Calculated elastic constant C44, mean nearest-neighbour distance and elastic constant C13 for crystals of space group P4/mmm

The table gives calculated values of the elastic constant C44, mean nearest-neighbour distance and elastic constant C13 for 11 crystals of space group P4/mmm. The calculations were done in SIESTA with LDA.

| crystal | C44 (GPa) | mean nearest-neighbour distance (Å) | C13 (GPa) |
|---|---|---|---|
| FeNi | 172 | 2.425 | 203.4 |
| Zr2PC | 91 | 2.472 | 57.9 |
| BaAlS2F | 69 | 2.378 | 53.0 |
| Ca2MgAsN | 68 | 2.398 | 36.6 |
| SrAgO2 | 35 | 2.216 | 33.5 |
| InSb2BrO4 | 33 | 2.324 | 45.0 |
| BaSrH4 | 24 | 2.554 | 24.2 |
| NaLiCl2 | 17 | 2.638 | 14.8 |
| HgCdTe2 | 16 | 2.982 | 33.2 |
| NaLiBr2 | 13 | 2.802 | 12.8 |
| GaInSb2 | 8 | 2.929 | 28.3 |

The highest elastic constant C44 is found for FeNi and the lowest for GaInSb2, with values of 172 GPa and 8 GPa. The elastic constant C44 and the elastic constant C13 seem to follow each other: in most cases, a crystal with a higher elastic constant C44 also has a higher elastic constant C13. An exception is BaSrH4: its elastic constant C44 is higher than that of HgCdTe2 (24 GPa against 16 GPa), yet its elastic constant C13 is lower (24.2 GPa against 33.2 GPa).